The work function, surface energy and band gap of films with (100) faces that contain tellurium

This table gives calculated values of the work function, surface energy and band gap for 9 films with (100) faces that contain tellurium, with every calculation done in GPAW at the PBEsol level.

| crystal | crystal structure | film | work function (eV) | surface energy (J/m²) | band gap (eV) |
|---|---|---|---|---|---|
| Au2SnTe3(100) | Imm2 | 9.1 Å | 5.0 | 0.28 | 0.00 |
| ZrWTe8(100) | P422 | 6.5 Å | 4.7 | 0.23 | 0.00 |
| InTe(100) | C2/m | 11.5 Å | 4.3 | 0.49 | 0.00 |
| ZrSiTe(100) | P4/nmm | 7.4 Å | 4.5 | 1.59 | 0.00 |
| Pd2TeSe3(100) | P2_1 | 19.0 Å | 4.7 | 0.38 | 0.00 |
| ZnNiAs2Te2(100) | Pmn2_1 | 6.5 Å | 4.5 | 0.43 | 0.00 |
| MnTeS(100) | Pca2_1 | 5.9 Å | 4.5 | 0.60 | 0.00 |
| Sb2Te3(100) | Immm | 6.5 Å | 4.7 | 0.28 | 0.00 |
| Cu2GeTe3(100) | Imm2 | 8.5 Å | 4.9 | 0.38 | 0.00 |

Of all the crystals in the table, ZrSiTe(100) has the highest surface energy at 1.59 J/m², while ZrWTe8(100) has the lowest surface energy at 0.23 J/m². In most cases, the crystals with a larger work function are the ones whose surface energy is lower, so the two properties tend to change in opposite directions. Not all crystals fit this pattern, as the case of ZrSiTe(100) and InTe(100) shows: the work function of ZrSiTe(100) is larger (4.5 eV against 4.3 eV), while its surface energy is higher (1.59 J/m² against 0.49 J/m²).